## Calculated volume per atom and density for crystals of the CsCl type

We take 6 crystals of the CsCl type and compare their volume per atom and density, calculated with MACE-MPA-0 using MACE.

| crystal | volume per atom (Å³) | density (g/cm³) |
|---|---|---|
| TiBe | 12.543 | 3.77 |
| CuW | 13.741 | 14.95 |
| ErCd | 25.635 | 9.06 |
| NiRu | 12.494 | 10.62 |
| MnGa | 13.814 | 7.49 |
| MnZn | 13.730 | 7.28 |

Knowing the density here tells you little about the volume per atom. Write the mean atomic mass in u and the volume per atom in Å³. Their ratio, multiplied by 1.6605, is the density in g/cm³. The volume per atom spans from NiRu, at 12.494 Å³, to ErCd, at 25.635 Å³.